Listed below are the minimum direct gaps of 16 crystals that contain oxygen, as calculated with r2SCANh in the unnamed code. All structures were first relaxed with PBEsol, and these relaxed structures were used here. Mean atomic masses are derived from the formulas and do not come from the calculations.

\begin{tabular}{lrrr}
\hline
crystal & structure & mean atomic mass (u) & minimum direct gap (eV) \\
\hline
Cs2CuAuO2 & C2/m & 93.1 & 2.083 \\
TiSnPb2O6 & P4/mmm & 67.7 & 2.884 \\
Ce2CdSnO6 & R3 & 60.7 & 1.496 \\
SrZrSeO2 & P4/mmm & 58.0 & 3.382 \\
Ba2TiSnO6 & Amm2 & 53.7 & 4.180 \\
La2ScInO6 & P2\_1/c & 53.4 & 5.850 \\
ZrHfGe2O6 & Pmm2 & 51.1 & 2.837 \\
GaInO3 & R3c & 46.5 & 3.317 \\
BaCaZr2O6 & I-42m & 45.6 & 5.155 \\
HfSiGe2O8 & Pm & 40.0 & 3.435 \\
YScO3 & R-3c & 36.4 & 5.330 \\
ScGaO3 & R-3c & 32.5 & 4.709 \\
TiO2 & C2/c & 26.6 & 4.953 \\
SiO2 & P3\_221 & 20.0 & 7.709 \\
CO2 & I-42d & 14.7 & 9.929 \\
Li2O & Pn-3m & 10.0 & 4.565 \\
\hline
\end{tabular}

On the whole, mean atomic mass and minimum direct gap move in opposite directions: where the mean atomic mass is higher, the minimum direct gap tends to be smaller. For La2ScInO6 and Li2O the tendency is reversed: mean atomic mass 53.4 u against 10.0 u, minimum direct gap 5.850 eV against 4.565 eV, so La2ScInO6 has the higher mean atomic mass but the larger minimum direct gap. Of the entries, 3 contain tin. Their mean minimum direct gap is 2.853 eV, while the remaining crystals average 4.866 eV. Of all entries, CO2 has the largest minimum direct gap (9.929 eV) and Ce2CdSnO6 the smallest (1.496 eV).